**Band gaps for a set of crystals of space group I-4**

Calculations with LDA in Quantum ESPRESSO 7.5 have given us the band gaps of 8 crystals of space group I-4, which are set out in the table below. Unlike the other columns, the mean atomic mass was not calculated but taken from the formula of each crystal.

\begin{tabular}{lrr}
\hline
crystal & band gap (eV) & mean atomic mass (u) \\
\hline
Ga5As4P & 0.73 & 68 \\
BPO4 & 7.45 & 18 \\
GaPO4 & 4.84 & 27 \\
AlPO4 & 5.76 & 20 \\
Pd3Sb & 0.00 & 110 \\
Ga4BiSb2P & 0.00 & 95 \\
Sc2CdS4 & 2.17 & 47 \\
SiO2 & 5.67 & 20 \\
\hline
\end{tabular}

- The values BPO4 7.45 eV, AlPO4 5.76 eV, GaPO4 4.84 eV show the band gap falling with every step down the group of the one element that changes.
- The table suggests that a higher mean atomic mass goes, more often than not, with a smaller band gap.
- On average, the band gap is 5.93 eV among the 4 crystals that contain oxygen, compared with 0.72 eV among the rest of the table.